## Table of minimum optical phonon frequency, maximum zone-centre phonon frequency without LO shift, Poisson's ratio and bulk modulus for crystals of space group Cm that contain nitrogen

We calculated the minimum optical phonon frequency, maximum zone-centre phonon frequency without LO shift, Poisson's ratio and bulk modulus of 8 crystals of space group Cm that contain nitrogen. The method was PET-OMAD-S, and the program was UPET. The results are in the table.

| crystal | min. optical phonon at Γ (cm⁻¹) | max. phonon at Γ, no LO shift (cm⁻¹) | Poisson's ratio | bulk modulus (GPa) |
|---|---|---|---|---|
| Zr5HfC3N3 | 130.03 | 638 | 0.23 | 232 |
| SiGe3Sn2N8 | 128.23 | 862 | 0.23 | 210 |
| Y3Sc4N7 | 145.66 | 634 | 0.20 | 177 |
| YScIn2N4 | 116.56 | 571 | 0.26 | 171 |
| MgZrAl4N6 | 195.53 | 742 | 0.29 | 170 |
| Al2In3SbN4 | 65.88 | 673 | 0.31 | 114 |
| CaMgMo2N6 | 111.01 | 1494 | 0.29 | 91 |
| Al4Ga4P7N | 63.48 | 576 | 0.28 | 86 |

We saw a tendency in the table. Where the Poisson's ratio was higher, the bulk modulus was mostly lower. Al2In3SbN4 went against this. Its Poisson's ratio was higher than that of Al4Ga4P7N (0.31 against 0.28). Yet its bulk modulus was higher: 114 GPa against 86 GPa.